**Volume per atom and density across crystals of space group P4/mmm that contain carbon**

I ran PET-OMAD-S calculations in UPET 0.3.1 on 9 crystals of space group P4/mmm that contain carbon, and the table below collects their volume per atom and density. Mean atomic masses come from the chemical formulas and are not part of the computed results.

| crystal | volume per atom (Å³) | mean atomic mass (u) | density (g/cm³) |
|---|---|---|---|
| Ti4CN3 | 9.42 | 30.7 | 5.4 |
| NbVC2 | 10.01 | 42.0 | 7.0 |
| ZrMoC2 | 11.31 | 52.8 | 7.8 |
| TiTaC2 | 10.44 | 63.2 | 10.1 |
| ZrTaC2 | 11.70 | 74.0 | 10.5 |
| Ta2SiC | 13.80 | 100.5 | 12.1 |
| Ta3NbC4 | 10.96 | 85.5 | 12.9 |
| Hf3WC4 | 11.65 | 95.9 | 13.7 |
| HfTaC2 | 11.50 | 95.9 | 13.8 |

The volume per atom is largest for Ta2SiC and smallest for Ti4CN3, at 13.80 Å³ and 9.42 Å³ respectively. The volume per atom and the mean atomic mass tend to rise together in this table. Compare ZrTaC2 with HfTaC2: ZrTaC2 has the larger volume per atom (11.70 Å³ versus 11.50 Å³), but a mean atomic mass (74.0 u) that is lower than that of HfTaC2 (95.9 u). The series TiTaC2 10.44 Å³, ZrTaC2 11.70 Å³, HfTaC2 11.50 Å³ varies a single element down its group. The volume per atom shows no steady trend.